### Fermi velocities of crystals that contain vanadium

Using WC in Elk, we obtained the Fermi velocities of 9 crystals that contain vanadium. The table shows them. The crystal structures were relaxed with PBEsol beforehand. The mean atomic mass follows directly from the composition. It is not computed.

```
crystal     structure  mean atomic mass (u)  mean Fermi velocity (×10⁵ m/s)
VAlCo2        Heusler                    49                             2.4
NbVCN             R3m                    42                             4.7
VMoN2          P4/mmm                    44                             4.4
VRuSi    half-Heusler                    60                             2.3
NbVC             P3m1                    52                             2.4
NbV         CsCl type                    72                             4.2
VN          rock salt                    32                             4.5
V2Ni     antifluorite                    54                             2.5
NbVCS             R3m                    47                             3.5
```

The Fermi velocity ranges from 2.3 ×10⁵ m/s for VRuSi to 4.7 ×10⁵ m/s for NbVCN. A trend links the two properties. When the Fermi velocity is higher, the mean atomic mass is usually lower. NbV and VAlCo2 go against this trend. The Fermi velocity of NbV is higher (4.2 ×10⁵ m/s against 2.4 ×10⁵ m/s). Yet its mean atomic mass is higher: 72 u against 49 u. The mean Fermi velocity is 4.5 ×10⁵ m/s among the 3 crystals that contain nitrogen and 2.9 ×10⁵ m/s among the remaining ones.